**Band gap, density and Poisson's ratio of crystals that contain nitrogen**

Below are the band gap, density and Poisson's ratio for 7 crystals that contain nitrogen, calculated with vdW-DF-cx as implemented in SIESTA.

| crystal | structure | band gap (eV) | density (g/cm³) | Poisson's ratio |
|---|---|---|---|---|
| BN | rock salt | 1.17 | 3.8 | 0.1512 |
| NbN | rock salt | 0.00 | 8.3 | 0.3143 |
| HfWN2 | P-6m2 | 0.00 | 15.0 | 0.2767 |
| ZnSiN2 | P3m1 | 0.74 | 4.8 | 0.2661 |
| TiVN2 | P4/mmm | 0.00 | 5.8 | 0.2489 |
| HfN | rock salt | 0.00 | 13.8 | 0.2627 |
| BN | wurtzite | 5.23 | 3.4 | 0.1223 |

There is a general tendency for the Poisson's ratio to be higher where the density is higher, with some exceptions. The trend breaks for HfWN2 relative to NbN, where a higher density (15.0 g/cm³ rather than 8.3 g/cm³) comes with a Poisson's ratio that is lower, namely 0.2767 rather than 0.3143.